Computed shear modulus, longitudinal speed of sound and maximum zone-centre phonon frequency without LO shift of crystals that contain mercury

PET-OMat-S calculations in UPET supplied the shear modulus, longitudinal speed of sound and maximum zone-centre phonon frequency without LO shift of the 12 crystals that contain mercury in the following table.

| crystal | shear modulus (GPa) | longitudinal speed of sound (km/s) | max. phonon at Γ, no LO shift (cm⁻¹) |
|---|---|---|---|
| CdCo6Hg2Si3 (Cmmm) | 67.9 | 4.91 | 365 |
| Mg3Hg3SeS5 (P3m1) | 17.3 | 3.86 | 354 |
| Zn3Hg2S5 (R3m) | 23.6 | 4.03 | 319 |
| Zn2Hg2SeS3 (P3m1) | 21.5 | 3.70 | 312 |
| In2HgS4 (I-4) | 15.6 | 3.13 | 302 |
| CdHg4S5 (P3m1) | 16.1 | 3.29 | 271 |
| HgPSe2 (R-3m) | 13.6 | 3.23 | 266 |
| MgHgSe2 (P3m1) | 15.0 | 3.39 | 257 |
| GaHgRe2 (P4/mmm) | 33.6 | 2.32 | 254 |
| Hg4Te2SeS (P3m1) | 13.2 | 2.73 | 221 |
| ZnCdHgSe3 (P3m1) | 17.7 | 3.38 | 203 |
| Cd3Hg3Te5Se (P3m1) | 13.1 | 2.83 | 153 |

Sorting the table by longitudinal speed of sound shows the maximum zone-centre phonon frequency without LO shift increasing for the most part. A departure from this is found for MgHgSe2 and In2HgS4. Although the longitudinal speed of sound of MgHgSe2 is higher (3.39 km/s versus 3.13 km/s), its maximum zone-centre phonon frequency without LO shift is lower (257 cm⁻¹ versus 302 cm⁻¹). ZnCdHgSe3 and HgPSe2 likewise depart from the tendency. With 3.38 km/s against 3.23 km/s, ZnCdHgSe3 has the higher longitudinal speed of sound, but its maximum zone-centre phonon frequency without LO shift (203 cm⁻¹) is lower than that of HgPSe2 (266 cm⁻¹). Of the crystals in the table, CdCo6Hg2Si3 has the highest longitudinal speed of sound, at 4.91 km/s, and GaHgRe2 the lowest, at 2.32 km/s.